Here are the distance to the site's neighbours and change in volume per atom for 13 point defects in crystals that contain molybdenum. All values were calculated with MACE-MPA-0, using MACE 0.3.16.

| crystal | crystal structure | defect | mean distance to neighbours (Å) | change in volume (%) |
|---|---|---|---|---|
| TiTa3Mo4 | Cmm2 | 25% Hf | 3.103 | 4.8 |
| WMo2 | CdI2 type | 16.7% Nb, +1.2% biaxial strain in the (0001) plane | 2.763 | 0.5 |
| AlMoB | Cmcm | 10% Ga | 2.408 | 0.1 |
| TiMoSi | Ima2 | Ga-doped, cell of 24 atoms | 2.589 | 0.8 |
| TiMo | CsCl type | Zr-doped, cell of 32 atoms | 2.811 | 1.6 |
| CrMoN2 | P3m1 | 6.25% C | 2.029 | -0.4 |
| GaMo2C | P6_3/mmc | W-doped, cell of 32 atoms | 2.104 | -0.1 |
| Mo3Ge | Pm-3n | 25% Al | 2.775 | 0.1 |
| TaWMo2Si8 | Pmmm | 12.5% In | 2.764 | 4.8 |
| Ti3Co7Mo3 | R3m | 14.3% Fe | 2.401 | 0.3 |
| Na2MoO4 | spinel | Ta-doped, cell of 56 atoms | 1.882 | 0.2 |
| MoSiC2 | P3m1 | V-doped, cell of 32 atoms | 1.927 | -1.0 |
| MgMoO4 | C2/m | Ta-doped, cell of 24 atoms | 1.871 | -0.2 |

The distance to the site's neighbours ranges from 1.871 Å for Ta-doped MgMoO4 to 3.103 Å for TiTa3Mo4 with 25% Hf. There is a general tendency for the change in volume per atom and the distance to the site's neighbours to rise together, though not in every case. Compare Ga-doped TiMoSi and Mo3Ge with 25% Al: the change in volume per atom is larger for Ga-doped TiMoSi (0.8 %, against 0.1 %), but the distance to the site's neighbours is smaller (2.589 Å, against 2.775 Å). If you separate the 4 crystals that contain titanium from the others, the mean distance to the site's neighbours comes to 2.726 Å for them and 2.280 Å for the rest.